Notes on elastic constant C33 and c-axis product of resistivity and mean free path in crystals that contain carbon

Calculated elastic constant C33 and c-axis product of resistivity and mean free path for 9 crystals that contain carbon (r2SCAN, the unnamed code).

| crystal | C33 (GPa) | c-axis product of resistivity and mean free path (×10⁻¹⁶ Ω m²) |
|---|---|---|
| VMoC (P3m1) | 479 | 8.0 |
| HfTi2CN2 (I4/mmm) | 616 | 8.1 |
| HfTa2C3 (I4/mmm) | 675 | 8.7 |
| Hf2CO (P-3m1) | 409 | 14.8 |
| HfVMoC2 (R3m) | 462 | 18.2 |
| HfNbCN (P3m1) | 606 | 19.1 |
| ZrHfC2 (P4/mmm) | 495 | 29.4 |
| Ti2AsC (R-3m) | 283 | 68.0 |
| Ta2NbCN2 (P-6m2) | 837 | 78.7 |

Range of elastic constant C33: from 283 GPa for Ti2AsC up to 837 GPa for Ta2NbCN2. In this table the c-axis product of resistivity and mean free path and the elastic constant C33 show no clear relation. Averaged over the 3 crystals that contain nitrogen, the elastic constant C33 is 686 GPa. The remaining crystals average 467 GPa.